For 18 crystals of four elements, the mean nearest-neighbour distance and density were calculated with PBE+D3(BJ), using GPAW, and are listed in the table.

| crystal | structure | mean nearest-neighbour distance (Å) | density (g/cm³) |
|---|---|---|---|
| AsPTeSe2 | Cm | 2.52 | 5.616 |
| Hf3Nb2Te2Se8 | P3m1 | 2.66 | 7.582 |
| ZrSnSeS3 | P3m1 | 2.59 | 4.668 |
| SrPbAsI | Pmm2 | 2.94 | 4.554 |
| ZrHf3Te4Se4 | Cm | 2.74 | 7.569 |
| Nb3WTeSe7 | P3m1 | 2.59 | 7.411 |
| CuSbPBr | P3m1 | 2.59 | 5.700 |
| NbSbTe2Se2 | P-6m2 | 2.84 | 7.177 |
| W2Mo2Se7S | P3m1 | 2.51 | 8.155 |
| NbMoBr2N2 | P-6m2 | 2.36 | 6.880 |
| Mo4Te3SeS4 | P3m1 | 2.52 | 6.785 |
| ZrHfBr3Cl3 | P31m | 2.58 | 4.481 |
| WMoP2I2 | P-6m2 | 2.62 | 8.272 |
| ZrHf3Te3Se5 | Pm | 2.72 | 7.477 |
| NbMoSe2S2 | P-6m2 | 2.50 | 5.953 |
| Re2W2Se5S3 | P3m1 | 2.46 | 9.182 |
| InSb3Te3Se3 | Pm | 2.86 | 6.443 |
| AlGaTeSe | Pm | 2.52 | 4.625 |

Knowing the mean nearest-neighbour distance of a crystal here says little about its density. The crystals W2Mo2Se7S and NbMoSe2S2 have nearly the same mean nearest-neighbour distance (2.51 Å and 2.50 Å), but clearly different values of the density: 8.155 g/cm³ and 5.953 g/cm³. At 2.94 Å, the mean nearest-neighbour distance of SrPbAsI is the largest in the set. At the other end is NbMoBr2N2, with 2.36 Å.